# Table of density of states near the Fermi level and Fermi velocity for crystals that contain copper

The table lists the density of states near the Fermi level and Fermi velocity of 13 crystals that contain copper, calculated with r2SCAN in GPAW 26.7.0. All structures had been relaxed with PBEsol before these calculations. Mean atomic masses are taken from the formulas, not from the calculations.

| crystal | DOS within 0.2 eV of the Fermi level (states/eV per atom) | mean atomic mass (u) | mean Fermi velocity (×10⁵ m/s) |
|---|---|---|---|
| CuAgAuBi (P3m1) | 0.4 | 144 | 8.08 |
| CuSbTe2 (R-3m) | 0.3 | 110 | 8.71 |
| AlCuPtRh (F-43m) | 0.6 | 97 | 4.50 |
| Cu3Pt (Cu3Au type) | 0.4 | 96 | 6.58 |
| Cu3Ir (I4/mmm) | 0.7 | 96 | 2.47 |
| AlCoCuIr (F-43m) | 0.7 | 85 | 3.82 |
| MgCuPdSn (F-43m) | 0.2 | 78 | 11.64 |
| GaCuSe2 (P4/mmm) | 0.4 | 73 | 7.57 |
| MgCuSn (half-Heusler) | 0.3 | 69 | 10.29 |
| ScZrCu2 (Pm) | 0.7 | 66 | 2.40 |
| Al2CuAg (Heusler) | 0.4 | 56 | 8.65 |
| Al2CuAg (P-3m1) | 0.4 | 56 | 10.42 |
| AlNiCu (P3m1) | 0.5 | 50 | 5.22 |

Crystals with a higher density of states near the Fermi level tend to have a lower Fermi velocity. Compare Al2CuAg (P-3m1) and CuSbTe2. The density of states near the Fermi level is higher for Al2CuAg (P-3m1) (0.4 states/eV per atom) than for CuSbTe2 (0.3 states/eV per atom), while the Fermi velocity is higher for Al2CuAg (P-3m1) (10.42 ×10⁵ m/s) than for CuSbTe2 (8.71 ×10⁵ m/s). Crystals that contain silver, 3 in number, show a mean Fermi velocity of 9.05 ×10⁵ m/s, while the others show 6.32 ×10⁵ m/s. At the two ends of the range in Fermi velocity stand MgCuPdSn, with 11.64 ×10⁵ m/s, and ScZrCu2, with 2.40 ×10⁵ m/s.